### Band gaps for a set of crystals of three elements

Below are calculated values of the band gaps for 13 crystals of three elements. The method is HSEsol, and the program is VASP. The structures used here come from an earlier relaxation with PBE. The mean atomic mass in the table was not calculated. It is taken from the formula.

| crystal | band gap (eV) | mean atomic mass (u) |
|---|---|---|
| MgZrO3 (R3c) | 6.37 | 33 |
| PrH3O3 (P6_3/m) | 4.27 | 27 |
| Mn3ZnF8 (P2/m) | 3.59 | 32 |
| SrSnO3 (cubic perovskite) | 2.56 | 51 |
| MgCd3S4 (Amm2) | 2.37 | 61 |
| LiCuO (Cmme) | 2.34 | 29 |
| CuAgO (Cmme) | 1.46 | 62 |
| ZnCdTe2 (P3m1) | 1.38 | 108 |
| InAlSb2 (P-4m2) | 0.94 | 96 |
| ZrSnSe4 (P-4m2) | 0.00 | 88 |
| Fe3RhN (Pm-3m) | 0.00 | 57 |
| WMoO4 (P2_1/c) | 0.00 | 57 |
| Sn2Sb2Se5 (Cm) | 0.00 | 97 |

Crystals with a larger band gap mostly have a lower mean atomic mass. There are exceptions. ZnCdTe2 and Fe3RhN go against this tendency. The band gap of ZnCdTe2 is larger, 1.38 eV against 0.00 eV. Yet its mean atomic mass is higher, 108 u against 57 u.